## The band gaps of crystals of space group C2 that contain silicon

We calculated the band gaps of 9 crystals of space group C2 that contain silicon with SCAN, using VASP 6.6.1, and collect the results here. The structures used here come from an earlier relaxation with r2SCAN. The mean atomic mass is included for reference and follows from the formula, not from any calculation.

| crystal | mean atomic mass (u) | band gap (eV) |
|---|---|---|
| Zr2Ti2Pt3Si5 | 83.7 | 0.000 |
| Zr2Hf3Ti2Si5 | 79.5 | 0.000 |
| HfTiSi2Ge2 | 71.3 | 0.000 |
| Zr2Ti2Si5Ge3 | 53.0 | 0.000 |
| MgZn2CdSi2O8 | 32.3 | 3.107 |
| Si3SnO8 | 27.6 | 4.187 |
| SiGeO4 | 27.5 | 4.984 |
| Si6GeSnO16 | 25.7 | 4.636 |
| Si3GeO8 | 23.7 | 5.476 |

As a rule, the mean atomic mass is lower where the band gap is larger, with some exceptions. Compare SiGeO4 and Si6GeSnO16. The band gap is larger for SiGeO4 (4.984 eV against 4.636 eV), but the mean atomic mass of SiGeO4 is higher (27.5 u against 25.7 u), contrary to the trend.